## Table of Debye temperature and shear modulus: crystals of four elements

This table holds Debye temperature and shear modulus of 9 crystals of four elements. Each value is a PET-OMat-S result from UPET.

```
crystal             elastic Debye temperature (K)  shear modulus (GPa)
TaNbWC3 (I4mm)                              550.2                169.2
Zr2VCN2 (P3m1)                              687.3                146.1
HfTaAlN3 (P3m1)                             500.7                123.3
Ti2TaIrO8 (Pmmm)                            530.8                 93.6
CoNi2PdPt (Pc)                              374.6                 85.6
TaNbV2Se8 (P-1)                             306.7                 44.1
Al2Ga3Sb4P (Cm)                             279.2                 30.5
MgCu2SiS4 (Pmn2_1)                          371.6                 29.7
Mg3ZnC4N8 (C2)                              393.6                 17.6
```

687.3 K for Zr2VCN2 is the highest Debye temperature listed. The lowest is 279.2 K, for Al2Ga3Sb4P. Shear modulus and Debye temperature tend to rise together. A higher shear modulus usually comes with a higher Debye temperature. Against the trend, TaNbV2Se8 has a higher shear modulus than Mg3ZnC4N8, 44.1 GPa against 17.6 GPa, and a Debye temperature that is lower, 306.7 K against 393.6 K. Mean Debye temperature: 543.7 K for the 3 crystals that contain carbon, 393.9 K for the others.